For 15 crystals that contain zinc, the maximum zone-centre phonon frequency without LO shift and bulk modulus listed in the table are results of calculations carried out with the unnamed plane-wave code at the PBE+D3(BJ) level.

| crystal | structure | max. phonon at Γ, no LO shift (cm⁻¹) | bulk modulus (GPa) |
|---|---|---|---|
| ZnSiCS | R3m | 877 | 69.07 |
| Zn2NCl | R3m | 587 | 49.02 |
| ZnSn2O3 | P2_1/m | 539 | 31.39 |
| ZnSnSe2 | R3m | 241 | 28.22 |
| MgZnH4O4 | C2/m | 3707 | 56.58 |
| ZnCl2 | R-3m | 252 | 24.31 |
| ZnCdTeSe | Pmm2 | 186 | 27.54 |
| ZnBeTeSe | Pmm2 | 416 | 27.04 |
| ZnCdCl4 | C2/m | 238 | 22.24 |
| ZnPbI4 | R-3m | 153 | 16.50 |
| Zn2BrCl3 | P3m1 | 265 | 23.91 |
| ZnSn3O4 | Pmm2 | 530 | 32.16 |
| ZnSe | P4/nmm | 241 | 28.78 |
| ZnCd3Se4 | I-42m | 195 | 32.40 |
| ZnSnF6 | Pm | 581 | 53.71 |

On the whole, the bulk modulus and the maximum zone-centre phonon frequency without LO shift rise together: where the bulk modulus is higher, the maximum zone-centre phonon frequency without LO shift is usually higher too. One pair that goes against it is ZnCd3Se4 and ZnBeTeSe. Although ZnCd3Se4 has the higher bulk modulus, 32.40 GPa compared with 27.04 GPa, its maximum zone-centre phonon frequency without LO shift of 195 cm⁻¹ is lower than the 416 cm⁻¹ of ZnBeTeSe. ZnPbI4 has the lowest bulk modulus in the table, 16.50 GPa, whereas that of ZnSiCS, 69.07 GPa, is the highest.